The following table gives density, shear modulus, elastic constant C33 and volume per atom for 17 crystals of space group R3m that contain copper. These are calculated values, obtained with LAMMPS 22 Jul 2025 at the EAM level.

| crystal | density (g/cm³) | shear modulus (GPa) | C33 (GPa) | volume per atom (Å³) |
|---|---|---|---|---|
| TiAl2Cu | 4.31 | 31.09 | 134.6 | 15.923 |
| Al3CuAg | 5.29 | 33.49 | 144.9 | 15.848 |
| CoCuAg2 | 9.63 | 40.35 | 207.9 | 14.572 |
| Cu4Ag3Pt | 11.21 | 36.48 | 191.0 | 14.305 |
| CoCu2Ag2 | 9.40 | 36.85 | 206.4 | 14.190 |
| Ti3Cu7Mo3 | 7.95 | 56.85 | 225.9 | 14.088 |
| Cu2AgPt | 12.89 | 40.20 | 202.1 | 13.851 |
| NiCu2Ag | 9.13 | 28.23 | 208.4 | 13.345 |
| Co2CuAg | 9.17 | 41.81 | 242.6 | 13.095 |
| Co2Cu2Ag | 9.11 | 39.48 | 235.9 | 12.861 |
| CoCu2Pt2 | 15.21 | 49.78 | 263.9 | 12.582 |
| CoCu2Pt | 12.83 | 45.10 | 239.8 | 12.328 |
| Co2Cu2Pt | 12.09 | 50.28 | 257.9 | 12.089 |
| Co2Cu4Pt | 11.18 | 47.25 | 256.4 | 12.033 |
| Co2NiCu2 | 8.87 | 63.51 | 267.8 | 11.371 |
| Co2NiCu | 8.87 | 67.73 | 293.0 | 11.239 |
| Co2Ni3Cu2 | 8.90 | 70.57 | 286.4 | 11.227 |

The elastic constant C33 ranges from 134.6 GPa for TiAl2Cu to 293.0 GPa for Co2NiCu. Broadly, volume per atom and elastic constant C33 move in opposite directions: where the volume per atom is larger, the elastic constant C33 is usually lower. This does not hold for every pair. CoCuAg2 has the larger volume per atom (14.572 Å³ against 13.851 Å³ for Cu2AgPt), yet its elastic constant C33 is higher: 207.9 GPa against 202.1 GPa. Splitting the table, the 11 crystals that contain cobalt give a mean elastic constant C33 of 250.7 GPa and the others 184.5 GPa.